The table below lists the band gaps of 9 crystals that contain bismuth, calculated with G0W0@PBE in VASP. The crystal structures used here had been relaxed beforehand with PBEsol. Mean atomic masses are listed for reference. They follow from the formulas rather than from the calculations.

| crystal | structure | band gap (eV) | mean atomic mass (u) |
|---|---|---|---|
| Sr3BiN | Pm-3m | 0.54 | 97.17 |
| Al4Bi2SbP | Pmm2 | 0.75 | 84.83 |
| B2BiAs | P-4m2 | 0.79 | 76.38 |
| TiCoBi | half-Heusler | 1.27 | 105.26 |
| RbBiS2 | R-3m | 2.13 | 89.64 |
| NaBiS2 | R-3m | 2.15 | 74.02 |
| KBiS2 | R-3m | 2.19 | 78.05 |
| Li2BiSbO6 | R3 | 2.20 | 44.06 |
| ScBiO3 | R3c | 4.05 | 60.39 |

Crystals with a higher mean atomic mass tend to have a smaller band gap, though the trend is not strict. Among the crystals that break the pattern are TiCoBi and Al4Bi2SbP, where a higher mean atomic mass for TiCoBi (105.26 u against 84.83 u) goes with a larger band gap (1.27 eV against 0.75 eV). The band gap ranges from 0.54 eV for Sr3BiN to 4.05 eV for ScBiO3.